Computed density and elastic constant C13 for a set of crystals that contain silicon

This memo collects calculated density and elastic constant C13 for 11 crystals that contain silicon. The calculations were run with MACE-MPA-0 in MACE.

```
crystal      structure  density (g/cm³)  C13 (GPa)
Pd6SiGe2           P-6              9.9      133.0
SrSi2           P6/mmm              3.5       27.4
LaAg3Si2        P6/mmm              7.2       64.0
HfSi7C8            R3m              4.4       84.7
TiVSiC             R3m              4.6      112.7
Ti3Pt3Si2Ge        P-6             10.4      142.2
SrHfSi3O9        P-6c2              4.2       72.4
Pd4SiGe3          I4mm              9.0       81.2
Ta5SiC6           P31m             11.0      132.7
LuCo2SiGe         I4mm              8.8      113.4
MgSiO3             R32              3.7      101.7
```

The highest density in the table belongs to Ta5SiC6 (11.0 g/cm³), and the lowest belongs to SrSi2 (3.5 g/cm³). In most cases, a higher density goes together with a higher elastic constant C13. Compare LaAg3Si2 and MgSiO3: the density is higher for LaAg3Si2 (7.2 g/cm³ as opposed to 3.7 g/cm³), yet the elastic constant C13 of LaAg3Si2 is lower, at 64.0 GPa against 101.7 GPa. Splitting the table by whether the crystals contain germanium gives 4 crystals with a mean density of 9.5 g/cm³, and a mean of 5.5 g/cm³ for the rest.

It should be kept in mind that some of these crystals exist only on paper. Calculations like these cannot show whether they can be made.